# Calculated density, volume per atom and degree of spin polarisation near the Fermi level for crystals of three elements

The table lists 11 crystals of three elements together with their density, volume per atom and degree of spin polarisation near the Fermi level, as calculated with PBE in VASP 6.6.1. The mean atomic mass in the table follows from the formula alone, so no calculation was needed for it.

| crystal | density (g/cm³) | volume per atom (Å³) | mean atomic mass (u) | degree of spin polarisation (%) |
|---|---|---|---|---|
| Al2FeB6 (R-3m) | 3.9 | 8.21 | 19.4 | 72.6 |
| AlFe3B (Pm-3m) | 6.1 | 11.12 | 41.1 | 72.1 |
| CrFeB2 (I4_1md) | 6.5 | 8.24 | 32.4 | 16.8 |
| Gd3TiC (Pm-3m) | 7.0 | 25.10 | 106.3 | 16.2 |
| Mn3FeGe4 (R3) | 8.0 | 13.28 | 63.9 | 50.7 |
| MgMn2Ir (Ama2) | 9.0 | 15.07 | 81.6 | 18.0 |
| HfCoSi (half-Heusler) | 9.1 | 16.12 | 88.5 | 28.6 |
| LaRu3Sn2 (P6/mmm) | 9.2 | 20.42 | 113.3 | 15.3 |
| Co2Ni4Pd (R-3m) | 9.3 | 11.66 | 65.6 | 74.8 |
| Co2PdPt (Pmmm) | 13.0 | 13.40 | 104.8 | 70.8 |
| CoCuPt2 (Pmmm) | 15.5 | 13.70 | 128.2 | 57.8 |

Co2Ni4Pd comes out on top for degree of spin polarisation near the Fermi level with 74.8 %, while LaRu3Sn2 sits at the bottom with 15.3 %. On the whole, the degree of spin polarisation near the Fermi level goes down as the volume per atom goes up, although some crystals may not fit the trend. Compare Co2PdPt with CrFeB2. The volume per atom is larger for Co2PdPt (13.40 Å³ against 8.24 Å³), but the degree of spin polarisation near the Fermi level of Co2PdPt is higher (70.8 % against 16.8 %). Compare Al2FeB6 and CrFeB2. Their volume per atom values, 8.21 Å³ and 8.24 Å³, are nearly equal, whereas their degree of spin polarisation near the Fermi level values, 72.6 % and 16.8 %, are clearly apart.